# Formation energy and mean nearest-neighbour distance for crystals of four elements: calculated values

The table below gives the formation energy and mean nearest-neighbour distance of 11 crystals of four elements, as calculated with PBEsol in SIESTA.

| crystal | formation energy (eV/atom) | mean nearest-neighbour distance (Å) |
|---|---|---|
| YScAl2N4 (R3m) | −1.71 | 2.1685 |
| BaSrTa2O6 (Fm-3m) | −3.14 | 2.1910 |
| BaSn2PbO6 (Pmm2) | −1.84 | 2.1915 |
| KLaZr2O6 (Amm2) | −3.46 | 2.1922 |
| ZrHf2TiN4 (P2/m) | −2.14 | 2.2188 |
| GaCuTeS (Amm2) | −0.30 | 2.3777 |
| AlGa2AsP2 (P3m1) | −0.42 | 2.3884 |
| CoPt3Si3Ge (Pm) | −0.62 | 2.3891 |
| Mg2ZnCd2Te5 (R3m) | −0.47 | 2.7406 |
| Ge4SnSe3S2 (R-3m) | −0.34 | 2.7725 |
| CsLaAl2Ge2 (Pmm2) | −0.25 | 2.7929 |

The mean nearest-neighbour distance ranges from 2.1685 Å for YScAl2N4 to 2.7929 Å for CsLaAl2Ge2. Where the mean nearest-neighbour distance is larger, the formation energy is mostly higher too. This does not hold for KLaZr2O6 and YScAl2N4. The mean nearest-neighbour distance of KLaZr2O6 is larger (2.1922 Å against 2.1685 Å), but its formation energy is lower, at −3.46 eV/atom against −1.71 eV/atom. The mean nearest-neighbour distance is almost equal for BaSn2PbO6 (2.1915 Å) and KLaZr2O6 (2.1922 Å), whereas the formation energy differs clearly, at −1.84 eV/atom against −3.46 eV/atom.